## Computed change in volume per atom, distance to the site's neighbours and maximum atomic spin moment of vanadium-doped crystals that contain sulfur

The change in volume per atom, distance to the site's neighbours and maximum atomic spin moment shown here for 6 vanadium-doped crystals that contain sulfur come from r2SCAN calculations run in the unnamed code.

```
crystal    crystal structure                     defect  change in volume (%)  mean distance to neighbours (Å)  max. spin moment of an atom (μB)
BeAg2SnS4                I-4  V-doped, cell of 32 atoms                  -2.1                             2.24                              1.06
ZnAg2SnS4              I-42m  V-doped, cell of 32 atoms                  -2.0                             2.24                              1.08
BaAu2SnS4             C222_1  V-doped, cell of 32 atoms                  -0.9                             2.25                              1.02
CuSbS2                  Pnma  V-doped, cell of 32 atoms                   0.2                             2.35                              1.98
Cu2SiS3                   Cc  V-doped, cell of 36 atoms                   0.7                             2.26                              1.31
ZnS                   P6_3mc  V-doped, cell of 32 atoms                   0.7                             2.38                              2.39
```

The largest maximum atomic spin moment in the table belongs to V-doped ZnS (2.39 μB), the smallest to V-doped BaAu2SnS4 (1.02 μB). The table shows a tendency for a larger distance to the site's neighbours to go along with a larger maximum atomic spin moment. Compared with V-doped ZnAg2SnS4, V-doped BaAu2SnS4 has the larger distance to the site's neighbours (2.25 Å against 2.24 Å), yet its maximum atomic spin moment, at 1.02 μB against 1.08 μB, is smaller.